Using VASP 6.6.1 and LAK, the band gaps were calculated for 10 crystals of space group P2. The results are tabulated below. Before these calculations, all structures were relaxed with r2SCAN. The mean atomic mass is not a calculated result but follows directly from the chemical formula.

| crystal | band gap (eV) | mean atomic mass (u) |
|---|---|---|
| La2TaNbO8 | 4.07 | 56.64 |
| Sc2TaNbO8 | 4.30 | 40.98 |
| Nb2GaInO8 | 3.78 | 41.53 |
| Al8As5P3 | 2.13 | 42.71 |
| Y2TaNbO8 | 4.14 | 48.30 |
| Zr2Hf2CN2 | 0.00 | 82.78 |
| ZrMoSi4 | 0.00 | 49.92 |
| ZrTaSi4 | 0.00 | 64.09 |
| ZrTiWSi6 | 0.00 | 54.60 |
| In7Cu2Ag2Au | 0.00 | 111.96 |

Crystals with a higher mean atomic mass tend to have a smaller band gap, although the trend is not without exceptions. One departure concerns La2TaNbO8 and Al8As5P3. The mean atomic mass is 56.64 u for La2TaNbO8 and 42.71 u for Al8As5P3, while the band gap is 4.07 eV and 2.13 eV respectively, so the band gap of La2TaNbO8 is larger despite the higher mean atomic mass.

A second departure is seen for Y2TaNbO8 relative to Nb2GaInO8: the mean atomic mass of Y2TaNbO8 is higher, 48.30 u versus 41.53 u, whereas its band gap is larger, 4.14 eV versus 3.78 eV. Averaged over the 4 crystals that contain niobium, the band gap is 4.07 eV. The remaining crystals average 0.35 eV. Going down the group, the band gap falls with every step (Sc2TaNbO8 4.30 eV, Y2TaNbO8 4.14 eV, La2TaNbO8 4.07 eV).